Lattice parameter c and mean nearest-neighbour distance for a set of crystals of the NiAs type that contain antimony

For 9 crystals of the NiAs type that contain antimony, the lattice parameter c and mean nearest-neighbour distance were calculated with PBEsol, using VASP, and are given in the following table.

| crystal | c (Å) | mean nearest-neighbour distance (Å) |
|---|---|---|
| SbI | 10.12 | 3.299 |
| InSb | 7.31 | 3.032 |
| SbSe | 8.18 | 2.967 |
| NaSb | 5.49 | 2.927 |
| TiSb | 6.18 | 2.775 |
| PtSb | 5.46 | 2.748 |
| PdSb | 5.57 | 2.740 |
| MnSb | 5.46 | 2.674 |
| NiSb | 5.08 | 2.565 |

With respect to the lattice parameter c, the extremes are SbI at 10.12 Å and NiSb at 5.08 Å. Crystals with a larger mean nearest-neighbour distance tend to have a larger lattice parameter c as well. A counterexample is provided by InSb and SbSe. The mean nearest-neighbour distance is 3.032 Å for InSb and 2.967 Å for SbSe, so that of InSb is larger. The lattice parameter c is 7.31 Å for InSb and 8.18 Å for SbSe, so that of InSb is smaller. The lattice parameter c in the series NiSb 5.08 Å, PdSb 5.57 Å, PtSb 5.46 Å, whose members differ only by one element descending its group, does not vary monotonically.